## Computed densities of states near the Fermi level for crystals that contain vanadium

For 11 crystals that contain vanadium, the table gives the densities of states near the Fermi level as calculated with optB88-vdW in VASP 6.6.1. Before these calculations, the crystal structures are relaxed with PBEsol. Only the mean atomic mass derives from the formula itself, not from the calculations.

\begin{tabular}{lrr}
\hline
crystal & mean atomic mass (u) & DOS within 0.2 eV of the Fermi level (states/eV per atom) \\
\hline
HfTiV2Si4 (Pmmm) & 55.1 & 0.6 \\
SrVP2 (I4/mmm) & 50.1 & 0.6 \\
LaYV2O6 (P-3m1) & 42.6 & 0.5 \\
ScVMo2 (P2/m) & 71.9 & 1.0 \\
VNi2 (Immm) & 56.1 & 0.9 \\
NbVN2 (P3m1) & 43.0 & 0.5 \\
SrVPb2 (I4/mmm) & 138.2 & 1.0 \\
VPt2 (Immm) & 147.0 & 0.7 \\
Nb2VRu3Si3 (Amm2) & 69.4 & 0.8 \\
Hf2V3N5 (R-3m) & 58.0 & 0.7 \\
Ti3VC2N2 (Cm) & 30.8 & 0.4 \\
\hline
\end{tabular}

HfTiV2Si4 and VNi2 have nearly the same mean atomic mass (55.1 u and 56.1 u), but their density of states near the Fermi level differs clearly (0.6 states/eV per atom against 0.9 states/eV per atom). The data show a broad trend in which the density of states near the Fermi level is higher where the mean atomic mass is higher. The tendency does not hold for VPt2 and VNi2. With a mean atomic mass of 147.0 u, VPt2 exceeds VNi2 (56.1 u) in this respect, but its density of states near the Fermi level of 0.7 states/eV per atom is lower than that of VNi2, which is 0.9 states/eV per atom. The mean density of states near the Fermi level is 0.5 states/eV per atom among the 3 crystals that contain nitrogen and 0.8 states/eV per atom among the others. These calculations do not establish that every crystal listed can be synthesised. Some are known only as theoretical structures.